For 14 films with (001) faces I calculated band gap, surface energy, electron affinity and ionisation energy with PBE. The runs were done in GPAW, and the results are in the table.

<table>
<tr><th>crystal</th><th>crystal structure</th><th>film</th><th>band gap (eV)</th><th>surface energy (J/m²)</th><th>electron affinity (eV)</th><th>ionisation energy (eV)</th></tr>
<tr><td>AlN(001)</td><td>rock salt</td><td>10.1 Å</td><td>3.3</td><td>1.326</td><td>1.5</td><td>4.81</td></tr>
<tr><td>ZrO2(001)</td><td>I4_1/amd</td><td>10.8 Å</td><td>3.2</td><td>1.107</td><td>2.8</td><td>5.94</td></tr>
<tr><td>Sc4InN5(001)</td><td>I4/m</td><td>4.5 Å</td><td>1.5</td><td>1.018</td><td>2.4</td><td>3.91</td></tr>
<tr><td>Co2SbAsS2(001)</td><td>P2_1</td><td>17.2 Å</td><td>0.3</td><td>0.858</td><td>4.5</td><td>4.81</td></tr>
<tr><td>BaZrS3(001)</td><td>Pnma</td><td>3.5 Å</td><td>0.7</td><td>0.777</td><td>4.1</td><td>4.80</td></tr>
<tr><td>MgS(001)</td><td>rock salt</td><td>12.9 Å</td><td>2.7</td><td>0.398</td><td>2.8</td><td>5.52</td></tr>
<tr><td>GeSnO4(001)</td><td>I4_1/a</td><td>10.9 Å</td><td>1.1</td><td>0.382</td><td>6.7</td><td>7.81</td></tr>
<tr><td>SrMoO4(001)</td><td>I4_1/a</td><td>12.2 Å</td><td>3.6</td><td>0.379</td><td>3.6</td><td>7.17</td></tr>
<tr><td>Na4SnS4(001)</td><td>P-42_1c</td><td>10.5 Å</td><td>2.1</td><td>0.351</td><td>3.8</td><td>5.88</td></tr>
<tr><td>SnS2(001)</td><td>Fd-3m</td><td>10.6 Å</td><td>0.9</td><td>0.295</td><td>5.1</td><td>6.00</td></tr>
<tr><td>Li2CO3(001)</td><td>C2/c</td><td>8.7 Å</td><td>5.2</td><td>0.289</td><td>0.6</td><td>5.83</td></tr>
<tr><td>BiVO4(001)</td><td>I4_1/a</td><td>11.8 Å</td><td>2.2</td><td>0.266</td><td>5.0</td><td>7.27</td></tr>
<tr><td>KF(001)</td><td>rock salt</td><td>8.1 Å</td><td>5.1</td><td>0.179</td><td>0.9</td><td>5.99</td></tr>
<tr><td>TlBr(001)</td><td>rock salt</td><td>16.9 Å</td><td>2.4</td><td>0.065</td><td>3.0</td><td>5.41</td></tr>
</table>

In most cases, the crystal with the larger band gap has the smaller electron affinity. Compare SrMoO4(001) with Sc4InN5(001): band gap 3.6 eV against 1.5 eV, so SrMoO4(001) has the larger band gap. Its electron affinity, 3.6 eV, is still larger than the 2.4 eV of Sc4InN5(001). For the 3 entries that contain tin, the average electron affinity comes to 5.2 eV, and for the remainder to 2.8 eV.